The data set contains 9 crystals that contain niobium. For each, the Young's modulus and formation energy were calculated with MACE-MPA-0, using MACE.

```
crystal    structure  Young's modulus (GPa)  formation energy (eV/atom)
Ba2TaNbO6     P4/mmm                  193.7                     −2.9626
LuNbO4          P2_1                  208.7                     −3.2404
Sr2TiNbO6     P4/mmm                  230.5                     −3.1152
Nb4AlN5         R-3m                  252.1                     −0.9562
NbAlO4        P2_1/c                  259.5                     −2.7157
HfNb4N5       I4/mmm                  276.8                     −1.1568
TiNb3SiC3       P3m1                  305.0                     −0.6532
ZrTi3NbN5       I4mm                  317.9                     −1.5760
Nb4WC2N3       P-6m2                  414.4                     −0.6798
```

TiNb3SiC3 shows the highest formation energy in the set, −0.6532 eV/atom, while LuNbO4 shows the lowest, −3.2404 eV/atom. The Young's modulus and the formation energy broadly increase together: where the Young's modulus is higher, the formation energy is usually higher. One case that departs from this is ZrTi3NbN5, whose Young's modulus of 317.9 GPa exceeds the 252.1 GPa of Nb4AlN5, while its formation energy of −1.5760 eV/atom is lower than the −0.9562 eV/atom of Nb4AlN5. Of the crystals listed, 4 contain oxygen. Their mean formation energy is −3.0085 eV/atom, against −1.0044 eV/atom for the remainder.